**Table of energy above the bulk and mean nearest-neighbour distance for sheets that contain hafnium**

Here we look at 9 sheets that contain hafnium. The table shows their energy above the bulk and mean nearest-neighbour distance. We calculated these values with MACE-MPA-0+D3(BJ), using MACE.

\begin{tabular}{lrrr}
\hline
crystal & form & energy above the bulk (J/m²) & mean nearest-neighbour distance (Å) \\
\hline
HfTe5 & 2 layers & 0.44 & 2.888 \\
HfSeS & 3 layers & 0.44 & 2.577 \\
HfSn4S10 & 2 layers & 0.37 & 2.567 \\
Hf2SeS3 & 2 layers & 0.41 & 2.555 \\
ZrHfS4 & single layer & 0.42 & 2.544 \\
ZrHf4S10 & 2 layers & 0.38 & 2.536 \\
Hf2TiS6 & 2 layers & 0.40 & 2.474 \\
Zr2HfTiS8 & single layer & 0.36 & 2.443 \\
HfTiN2Cl2 & single layer & 0.29 & 2.185 \\
\hline
\end{tabular}

Now compare the mean nearest-neighbour distance with the energy above the bulk. Crystals with a larger mean nearest-neighbour distance mostly have a higher energy above the bulk as well. This is a tendency, not a strict rule. Not every crystal follows this trend. Compare HfSn4S10 with ZrHfS4. HfSn4S10 has the larger mean nearest-neighbour distance of the two, 2.567 Å against 2.544 Å. Yet its energy above the bulk is lower, 0.37 J/m² against 0.42 J/m². Some crystals contain titanium. There are 3 of them. On average, their energy above the bulk is 0.35 J/m². For the others, the average is 0.41 J/m².